**Calculated density of states near the Fermi level and Fermi velocity: crystals of space group R-3m**

Calculated density of states near the Fermi level and Fermi velocity are given here for 14 crystals of space group R-3m. The method is PBE, and the program is Elk. Relaxation of the structures was done separately, with PBEsol. No calculation enters the mean atomic mass. It is fixed by the composition.

```
crystal  DOS within 0.2 eV of the Fermi level (states/eV per atom)  mean atomic mass (u)  mean Fermi velocity (×10⁵ m/s)
TlBi                                                          0.60                 206.7                            9.62
CeHf                                                          2.34                 159.3                            2.73
VSnN2                                                         0.36                  49.4                            4.61
Ag3Au                                                         0.25                 130.1                           13.34
IrRu                                                          0.89                 146.6                            7.07
MgTi                                                          0.76                  36.1                            2.74
AlPt                                                          0.26                 111.0                            9.89
BiTe                                                          0.64                 168.3                           11.23
ZrMoSi2                                                       0.63                  60.8                            3.50
CeZr                                                          2.31                 115.7                            2.76
CeTi                                                          2.52                  94.0                            2.42
NbRu                                                          1.23                  97.0                            4.40
TiTaSi2                                                       0.60                  71.2                            4.07
Mo2N                                                          0.56                  68.6                            4.13
```

The density of states near the Fermi level ranges from 0.25 states/eV per atom for Ag3Au to 2.52 states/eV per atom for CeTi. The table shows a tendency. As the density of states near the Fermi level grows, the Fermi velocity mostly falls.

One exception is IrRu. Its density of states near the Fermi level of 0.89 states/eV per atom exceeds the 0.60 states/eV per atom of TiTaSi2. Its Fermi velocity, 7.07 ×10⁵ m/s, is nevertheless higher than the 4.07 ×10⁵ m/s of TiTaSi2. In the series CeTi 2.52 states/eV per atom, CeZr 2.31 states/eV per atom, CeHf 2.34 states/eV per atom, one element moves down a group. The density of states near the Fermi level follows no steady direction.